**Survey of minimum direct gap and electron affinity across films that contain magnesium**

The table below lists the minimum direct gap and electron affinity of 6 films that contain magnesium, calculated with MS2 in VASP 6.6.1. The calculations were performed on structures that had been relaxed with r2SCAN beforehand.

```
crystal,crystal structure,film,minimum direct gap (eV),electron affinity (eV)
MgPbSeS(11-20),P-6m2,9.9 Å,1.23,4.002
MgZnTe2(11-20),R3m,8.8 Å,2.44,3.259
MgCdSeS(11-20),P3m1,12.5 Å,2.27,3.772
MgO(10-10),wurtzite,5.7 Å,3.30,2.446
MgTe(10-10),P6_422,14.2 Å,2.07,3.929
MgSb2O6(100),P4_2/mnm,4.7 Å,2.17,6.111
```

On the whole, a larger minimum direct gap is accompanied by a smaller electron affinity. An exception is MgSb2O6(100). Its minimum direct gap (2.17 eV) is larger than that of MgPbSeS(11-20) (1.23 eV), yet its electron affinity, 6.111 eV, is larger than the 4.002 eV of MgPbSeS(11-20).